Calculated minimum direct gap, electron affinity and ionisation energy for single layers

Listed here are 9 single layers together with their minimum direct gap, electron affinity and ionisation energy, each obtained from a PBE calculation in GPAW. All structures were first relaxed with rev-vdW-DF2, and the properties were then calculated on those geometries.

```
crystal    minimum direct gap (eV)  electron affinity (eV)  ionisation energy (eV)
BN                           4.590                   1.165                   5.754
WSe2                         1.642                   3.340                   4.982
GeBi2Te4                     1.232                   3.894                   4.974
PbIF                         2.777                   4.031                   6.400
BP                           0.940                   4.084                   5.024
CdPTe3                       0.734                   4.230                   4.964
SnSb2Te4                     0.763                   4.242                   4.896
Sb4Te3Se3                    0.993                   4.294                   4.947
ZnPtO2                       1.195                   5.055                   5.690
```

The highest ionisation energy in the set belongs to PbIF (6.400 eV), and the lowest belongs to SnSb2Te4 (4.896 eV). As a rule, though with exceptions, a crystal whose minimum direct gap is larger also has a higher ionisation energy. Compare WSe2 with ZnPtO2. The former has the larger minimum direct gap, 1.642 eV against 1.195 eV, but its ionisation energy is lower, 4.982 eV against 5.690 eV. The 4 crystals that contain tellurium have a mean ionisation energy of 4.945 eV, while the remaining ones average 5.570 eV.